Survey of gap between filled and empty levels, outward shift of the neighbours and maximum shift of a host atom across point defects in crystals that contain zinc

This table reports calculated gap between filled and empty levels, outward shift of the neighbours and maximum shift of a host atom for 8 point defects in crystals that contain zinc. All values come from r2SCAN calculations performed in VASP.

| crystal | crystal structure | defect | gap between filled and empty levels (eV) | mean outward shift of neighbours (Å) | max. shift of a host atom (Å) |
|---|---|---|---|---|---|
| MgZn3O4 | Amm2 | Mg-on-Zn antisite (site 1 of 2), cell of 32 atoms | 1.821 | −0.017 | 0.02 |
| Zn4TeSe3 | P-43m | Te-on-Se antisite, cell of 32 atoms | 1.593 | 0.136 | 0.14 |
| Mg2Zn2CdO5 | R3m | Cd-on-Zn antisite (site 1 of 2), cell of 30 atoms | 1.028 | 0.179 | 0.19 |
| BaZnAsF | P4/nmm | F vacancy, cell of 31 atoms | 0.000 | 0.170 | 0.19 |
| Mg3Zn5S8 | Pm | Zn vacancy (site 5 of 5), cell of 31 atoms | 0.045 | 0.097 | 0.20 |
| MgZn2CdO4 | Pm | Cd-on-Mg antisite, cell of 32 atoms | 1.042 | 0.203 | 0.23 |
| MgZn2O3 | R3 | Zn vacancy (site 2 of 2), cell of 23 atoms | 0.000 | 0.225 | 0.26 |
| YZn3P3 | P6_3/mmc | Y vacancy, cell of 41 atoms | 0.000 | 0.040 | 0.53 |

For most pairs of crystals in the table, the one with the larger maximum shift of a host atom has the smaller gap between filled and empty levels. One departure from the trend concerns the Cd-on-Mg antisite in MgZn2CdO4 and the F vacancy in BaZnAsF. With 0.23 Å against 0.19 Å, the Cd-on-Mg antisite in MgZn2CdO4 has the larger maximum shift of a host atom, but its gap between filled and empty levels (1.042 eV) is larger than that of the F vacancy in BaZnAsF (0.000 eV).